Electron affinity, band gap and ionisation energy for a set of films that contain germanium

Calculations with r2SCAN in VASP 6.6.1 gave the electron affinity, band gap and ionisation energy of 10 films that contain germanium, which are collected in this table. The geometries used here came from an earlier relaxation with LDA.

\begin{tabular}{lrrrrr}
\hline
crystal & crystal structure & film & electron affinity (eV) & band gap (eV) & ionisation energy (eV) \\
\hline
SiGeO4(100) & P-42\_1m & 8.5 Å & 5.04 & 3.83 & 8.87 \\
GeO2(0001) & P3\_121 & 9.4 Å & 4.94 & 3.55 & 8.49 \\
GeS2(0001) & P3\_221 & 9.2 Å & 5.25 & 1.64 & 6.89 \\
Si2GeN4(010) & P2\_1/m & 7.4 Å & 4.72 & 1.29 & 6.02 \\
Si3Ge(100) & C2/m & 18.9 Å, H-capped & 3.79 & 0.97 & 4.76 \\
GeSn(10-10) & wurtzite & 11.1 Å, H-capped & 3.63 & 0.85 & 4.48 \\
Ge5Te4S(010) & Cm & 4.1 Å & 3.94 & 0.65 & 4.59 \\
Ge2Sb2Se5(010) & Cm & 11.2 Å & 3.92 & 0.61 & 4.53 \\
Sc2GeTe3Se(010) & Imm2 & 8.6 Å & 4.07 & 0.33 & 4.40 \\
GeSnS2(010) & Cm & 5.8 Å & 3.93 & 0.31 & 4.24 \\
\hline
\end{tabular}

No crystal in the table had a band gap above that of SiGeO4(100), which was 3.83 eV, or below that of GeSnS2(010), which was 0.31 eV. The band gap tended to follow the ionisation energy. Crystals whose ionisation energy was higher generally showed a larger band gap. One counterexample was Ge5Te4S(010), whose ionisation energy of 4.59 eV was higher than that of GeSn(10-10), at 4.48 eV. Its band gap, 0.65 eV, was nevertheless smaller than the 0.85 eV found for GeSn(10-10).